What follows are the calculated defect formation energy and maximum shift of a host atom of 7 point defects in crystals that contain zirconium. The method was PET-OMAD-S, and the program was UPET.

| crystal | crystal structure | defect | defect formation energy (eV) | max. shift of a host atom (Å) |
|---|---|---|---|---|
| ZrAg | P4/nmm | Zr vacancy, cell of 31 atoms | 2.86 | 0.14 |
| Zr2InC | P6_3/mmc | B interstitial, cell of 33 atoms | 1.42 | 0.14 |
| ZrO2 | P2_1/c | O vacancy (3-fold site), cell of 23 atoms | 1.33 | 0.20 |
| Zr2HfCN2 | P3m1 | H interstitial, cell of 25 atoms | 1.15 | 0.10 |
| ZrTaC2 | R-3m | H interstitial, cell of 29 atoms | 1.14 | 0.08 |
| ZrH | P4_2/mmc | H interstitial, cell of 33 atoms | 0.08 | 0.06 |
| Zr2Hf2N3 | R3m | Zr-on-Hf antisite (site 1 of 2), cell of 28 atoms | 0.02 | 0.02 |

The maximum shift of a host atom spans a range from 0.02 Å for the Zr-on-Hf antisite in Zr2Hf2N3 to 0.20 Å for the O vacancy in ZrO2. Crystals with a larger maximum shift of a host atom tend to have a higher defect formation energy as well. The tendency does not hold for the O vacancy in ZrO2 and the Zr vacancy in ZrAg. Of the two, the O vacancy in ZrO2 has the larger maximum shift of a host atom, at 0.20 Å compared with 0.14 Å. But its defect formation energy of 1.33 eV is lower than the 2.86 eV of the Zr vacancy in ZrAg.

All defects here are neutral. Their energies assume that atoms are exchanged with the pure elements.